Crystals that contain tungsten: density and volume per atom

For 6 crystals that contain tungsten, the table gives the density and volume per atom as obtained from PBEsol+SOC calculations carried out with VASP. Unlike the other columns, the mean atomic mass needs no calculation. It is fixed by the formula alone.

\begin{tabular}{lrrr}
\hline
crystal & mean atomic mass (u) & density (g/cm³) & volume per atom (Å³) \\
\hline
WN2 (P6\_3/mmc) & 70.62 & 12.399 & 9.46 \\
WN (WC type) & 98.92 & 16.351 & 10.05 \\
NbWC2 (P-6m2) & 75.19 & 11.515 & 10.84 \\
VW (CsCl type) & 117.39 & 13.807 & 14.12 \\
WP2 (P6\_3/mmc) & 81.93 & 8.352 & 16.29 \\
WAs2 (P6\_3/mmc) & 111.23 & 9.744 & 18.96 \\
\hline
\end{tabular}

If the crystals are compared in pairs, the one with the larger volume per atom mostly has the lower density. The trend does not hold for WN and WN2. With 10.05 Å³, WN has the larger volume per atom (against 9.46 Å³ for WN2), but its density is higher: 16.351 g/cm³ against 12.399 g/cm³. For WN the volume per atom is the larger, yet its density is the higher. This follows from its heavier atoms, with a mean atomic mass of 98.92 u compared with 70.62 u for WN2. Dividing mass by volume, the larger mass outweighs the larger volume. Of the crystals listed, WAs2 has the largest volume per atom, 18.96 Å³, and WN2 the smallest, 9.46 Å³.